Given below: degree of spin polarisation near the Fermi level and mean nearest-neighbour distance of 6 crystals that contain yttrium. All values were calculated with PBEsol, using the unnamed plane-wave code.

```
crystal           degree of spin polarisation (%)  mean nearest-neighbour distance (Å)
Y2CoNiO6 (P-6m2)                             69.3                                 1.93
KYCoO3 (Imm2)                                96.7                                 2.02
YScFe4 (F-43m)                               11.9                                 2.61
TbYZn4 (P6/mmm)                              55.6                                 2.72
Y2V2AlSb (Amm2)                               1.9                                 2.77
GdY5 (Amm2)                                   0.9                                 3.48
```

- KYCoO3 has the highest degree of spin polarisation near the Fermi level in the table, 96.7 %, and GdY5 the lowest, 0.9 %.
- Crystals with a larger mean nearest-neighbour distance mostly have a lower degree of spin polarisation near the Fermi level.
- An exception: the mean nearest-neighbour distance of KYCoO3 is larger than that of Y2CoNiO6 (2.02 Å against 1.93 Å), but its degree of spin polarisation near the Fermi level is higher (96.7 % against 69.3 %).
- Similar mean nearest-neighbour distance, different degree of spin polarisation near the Fermi level: TbYZn4 has 2.72 Å and 55.6 %, Y2V2AlSb has 2.77 Å and 1.9 %.